Calculated volume per atom and minimum optical phonon frequency of crystals of space group P2_1/m

The following table contains the volume per atom and minimum optical phonon frequency of 6 crystals of space group P2_1/m. These values were obtained by calculation with PET-OMat-S+D3(BJ), run in UPET 0.3.1.

```
crystal     volume per atom (Å³)  min. optical phonon at Γ (cm⁻¹)
ZrS3                        20.1                             73.8
BeGa2O4                     11.5                             76.1
W2TeSe3                     21.3                             19.9
InBiSe3                     26.6                             41.6
CdHgBr2Cl2                  27.9                             13.8
GaIn3Se4                    28.2                             17.6
```

On the whole, where the volume per atom was larger, the minimum optical phonon frequency was lower. This tendency did not hold for InBiSe3 and W2TeSe3. Although InBiSe3 had the larger volume per atom (26.6 Å³ against 21.3 Å³), its minimum optical phonon frequency of 41.6 cm⁻¹ was higher than the 19.9 cm⁻¹ of W2TeSe3. A mean volume per atom of 25.4 Å³ was found for the 3 crystals that contain selenium, against 19.8 Å³ for the rest.